Computed longitudinal speed of sound, minimum direct gap and estimated Vickers hardness of crystals that contain aluminium

Using VASP 6.6.1 at the PBE level, we obtain the longitudinal speed of sound, minimum direct gap and estimated Vickers hardness of 6 crystals that contain aluminium, listed in the table.

| crystal | structure | longitudinal speed of sound (km/s) | minimum direct gap (eV) | estimated Vickers hardness (GPa) |
|---|---|---|---|---|
| AlB3N4 | P-43m | 13.57 | 3.60 | 36 |
| Al3InP4 | P-43m | 6.66 | 1.79 | 6 |
| AlGa4P5 | I-4m2 | 6.29 | 1.61 | 8 |
| Al4Sb3P | P-43m | 5.10 | 0.96 | 5 |
| Al2In3As4P | R3m | 4.63 | 0.24 | 5 |
| Al3Ga3Sb3As2P | P31m | 4.81 | 0.17 | 5 |

Crystals with a higher longitudinal speed of sound mostly have a larger minimum direct gap as well. A comparison of Al3Ga3Sb3As2P and Al2In3As4P runs against this tendency. Al3Ga3Sb3As2P has the higher longitudinal speed of sound of the two (4.81 km/s against 4.63 km/s), while its minimum direct gap (0.17 eV) is smaller than that of Al2In3As4P (0.24 eV).